## Volume per atom and Debye temperature for crystals of space group Cmcm

The volume per atom and Debye temperature given here for 16 crystals of space group Cmcm come from PBE calculations in VASP.

| crystal | volume per atom (Å³) | elastic Debye temperature (K) |
|---|---|---|
| K2AgBi | 37.09 | 134 |
| Ag2S | 22.55 | 139 |
| Au | 18.02 | 141 |
| Li2AgBi | 21.81 | 194 |
| Na2AgSb | 26.85 | 202 |
| Ge3Pb | 28.51 | 217 |
| Na2AgAs | 23.44 | 227 |
| Cu2S | 16.90 | 253 |
| LiTaO3 | 14.42 | 275 |
| BiAsO4 | 16.28 | 277 |
| NaLiH4Cl2O2 | 13.03 | 366 |
| MgHf2O5 | 13.44 | 424 |
| WO3 | 14.38 | 427 |
| WSiGe | 14.55 | 516 |
| Si | 21.98 | 559 |
| Li4SiO4 | 9.22 | 760 |

Crystals with a higher Debye temperature mostly have a smaller volume per atom. Against this, Si has a higher Debye temperature than LiTaO3 (559 K against 275 K) but a larger volume per atom (21.98 Å³ against 14.42 Å³). Likewise, the Debye temperature of Na2AgAs is higher than that of Au (227 K against 141 K), while its volume per atom is larger (23.44 Å³ against 18.02 Å³). Of these crystals, Li4SiO4 has the highest Debye temperature, at 760 K, and K2AgBi the lowest Debye temperature, at 134 K.